All 11 point defects in crystals that contain tellurium in the table were run through MACE 0.3.16 with MACE-MPA-0+D3(BJ) to obtain their maximum shift of a host atom and outward shift of the neighbours.

| crystal | crystal structure | defect | max. shift of a host atom (Å) | mean outward shift of neighbours (Å) |
|---|---|---|---|---|
| SrCaTeS | R3m | S-on-Te antisite, cell of 28 atoms | 0.19 | -0.16 |
| ZnCdTe2 | P-4m2 | Te vacancy, cell of 31 atoms | 0.87 | -0.12 |
| BiSbTe2Se | – | Se vacancy, sheet, cell of 34 atoms | 0.18 | -0.11 |
| BiSb3Te6 | Pm | Sb-on-Te antisite (site 4 of 6), cell of 30 atoms | 0.13 | -0.11 |
| WMoTeSe3 | Imm2 | W vacancy (next to 2 Se and 4 Te), cell of 23 atoms | 0.41 | -0.10 |
| Sb4Te5Se | Pm | Se-on-Te antisite (site 5 of 5), cell of 30 atoms | 0.12 | -0.09 |
| ScSb3Te4Se2 | R3m | Sb-on-Te antisite (site 4 of 4), cell of 30 atoms | 0.13 | -0.06 |
| BiTe | P-3m1 | Bi vacancy (site 1 of 3), cell of 35 atoms | 0.23 | -0.03 |
| MgZn5Te6 | Cm | Te vacancy (site 4 of 6), cell of 23 atoms | 0.93 | -0.03 |
| InBi4SbTe9 | P1 | Te vacancy (site 4 of 9), cell of 29 atoms | 0.22 | -0.01 |
| Mo2TeSe3 | P3m1 | Se vacancy (site 2 of 3), cell of 23 atoms | 0.10 | 0.05 |

Plotted against each other, maximum shift of a host atom and outward shift of the neighbours scatter without a clear trend in this set. Range of outward shift of the neighbours: from -0.16 Å for the S-on-Te antisite in SrCaTeS up to 0.05 Å for the Se vacancy in Mo2TeSe3.